Using VASP with PBE, we calculated the density of states near the Fermi level, surface energy, work function and mean nearest-neighbour distance of 10 films that contain zinc. Here are the numbers.

```
crystal           crystal structure    film  DOS within 0.2 eV of the Fermi level (states/eV per atom)  surface energy (J/m²)  work function (eV)  mean nearest-neighbour distance (Å)
ZnCuSn(110)                    Fmmm   9.1 Å                                                      0.382                    0.6               4.263                                2.586
LiZn(111)                     Fd-3m  10.7 Å                                                      0.372                    0.7               2.811                                2.617
ZnRuB4(110)                    Pmm2   4.9 Å                                                      0.275                    0.7               4.415                                1.834
Mg4ZnPd(100)                   C2/m  20.2 Å                                                      0.354                    0.7               3.208                                2.767
SrZnAlSi2(11-20)               P3m1   4.2 Å                                                      1.041                    0.8               4.079                                2.589
LaZn(110)                 CsCl type  10.6 Å                                                      1.040                    0.8               2.899                                3.164
ZnAl4Cu(100)                   I422   9.3 Å                                                      0.403                    1.0               4.142                                2.523
TiZnNiCu(110)                  P4mm   4.3 Å                                                      0.997                    1.3               4.211                                2.455
Zr2Zn(101)                   I4/mmm   9.5 Å                                                      1.123                    1.7               3.301                                2.918
NbZn3(111)               Cu3Au type   6.8 Å                                                      0.972                    1.8               4.088                                2.719
```

Crystals with a larger work function tend to have a smaller mean nearest-neighbour distance, though not in every case. The trend does not hold for Zr2Zn(101) and LiZn(111). The work function is 3.301 eV for Zr2Zn(101) and 2.811 eV for LiZn(111), while the mean nearest-neighbour distance is 2.918 Å for Zr2Zn(101), which is larger than the 2.617 Å of LiZn(111).